# Volume per atom and density for a set of crystals that contain silicon

For 14 crystals that contain silicon, the volume per atom and density were calculated with SevenNet-0+D3(BJ) in SevenNet, and the results are collected in the table. The mean atomic mass requires no calculation beyond the formula, so it is not a computed result.

```
crystal       structure  volume per atom (Å³)  mean atomic mass (u)  density (g/cm³)
Mg2Si      antifluorite                 20.62                    26              2.1
Si3GeO8              P3                 16.11                    24              2.4
Ca3SiO            Pm-3m                 20.19                    33              2.7
Ca2Si      antifluorite                 29.36                    36              2.0
Si2GeN4              Pm                 11.06                    26              4.0
SiO2             C222_1                 14.61                    20              2.3
ZrHf2SiO8            Pm                 11.45                    50              7.3
ZrHfSi2O8         I-4m2                 10.98                    38              5.7
Sr2Si      antifluorite                 35.43                    68              3.2
SiGeO4             R-3m                 18.99                    27              2.4
HfSi2SnO8          Imm2                 10.14                    40              6.6
Be2SiSnN4         I-42m                  9.50                    28              4.8
ZrSiO4               P2                 17.00                    31              3.0
SiGeO4           I4_1md                  8.70                    27              5.2
```

The density and the volume per atom broadly move in opposite directions: where the density is higher, the volume per atom is mostly smaller. Sr2Si and SiO2 go against this tendency. The density of Sr2Si is higher (3.2 g/cm³ against 2.3 g/cm³), while its volume per atom is larger: 35.43 Å³ against 14.61 Å³. The higher density of Sr2Si comes from its heavier atoms. Their mean mass is 68 u, compared with 20 u for SiO2, and this is enough to make up for the larger volume per atom of Sr2Si, because density is mean atomic mass over volume per atom. The series Mg2Si 20.62 Å³, Ca2Si 29.36 Å³, Sr2Si 35.43 Å³ differs only in one element, taken from successive rows of the same group. The volume per atom rises with each step. The largest volume per atom in the table belongs to Sr2Si (35.43 Å³), the smallest to SiGeO4 (I4_1md) (8.70 Å³).